### Bulk modulus, Debye temperature, mean nearest-neighbour distance and longitudinal speed of sound for crystals of space group Cm that contain nitrogen

Below are bulk modulus, Debye temperature, mean nearest-neighbour distance and longitudinal speed of sound of 15 crystals of space group Cm that contain nitrogen. All values were calculated with PET-OMAD-S in UPET 0.3.1. These results say nothing about whether every listed crystal can be made, and some have never existed outside of paper.

```
crystal        bulk modulus (GPa)  elastic Debye temperature (K)  mean nearest-neighbour distance (Å)  longitudinal speed of sound (km/s)
Sc2Al3GaN6                  219.3                         879.94                               2.0532                                 9.4
Sc3AlInN5                   203.8                         739.02                               2.1580                                 8.4
NaSiGeN3                    164.4                         710.06                               1.8534                                 8.5
YScAlN3                     194.2                         708.28                               2.1805                                 8.3
Sc3Ga2InN6                  192.6                         654.39                               2.1635                                 7.6
Sc5AlN6                     166.3                         648.89                               2.0704                                 8.5
Zr2VWN4                     271.8                         613.73                               2.1422                                 7.2
YSc2AlGaIn3N8               183.8                         574.67                               2.2133                                 7.0
Y2ScAlGaIn3N8               178.5                         534.83                               2.2460                                 6.7
ScGaN2                      151.7                         500.69                               1.9846                                 6.9
CaMgMo2N6                    90.6                         460.32                               1.8109                                 6.1
TaNbN                       248.4                         433.75                               2.1390                                 5.8
Al2Ga2SbN3                   85.0                         393.38                               1.9760                                 5.5
Sc2AsN                       91.6                         300.63                               2.2094                                 5.6
Ga2In4As3N3                  85.7                         274.77                               2.2065                                 4.5
```

Between the longitudinal speed of sound and the mean nearest-neighbour distance of these crystals no clear connection appears.